## Crystals of space group I-42m that contain oxygen: calculated band gaps

Below are calculated values of the band gaps for 7 crystals of space group I-42m that contain oxygen, obtained with rSCAN in VASP 6.6.1. The crystal structures had been relaxed beforehand with r2SCAN. Unlike the other columns, the mean atomic mass comes straight from the chemical formula and was not calculated.

| crystal | mean atomic mass (u) | band gap (eV) |
|---|---|---|
| SrCaTi2O6 | 32 | 2.5 |
| InAgSi2O6 | 37 | 0.7 |
| RbV2SbO6 | 41 | 0.0 |
| RbV2BiO6 | 49 | 0.0 |
| AlCd2AgO4 | 53 | 0.3 |
| InAgSn2O6 | 56 | 0.3 |
| Hf2InAgO6 | 68 | 1.5 |

The band gap does not follow the mean atomic mass in any evident way here.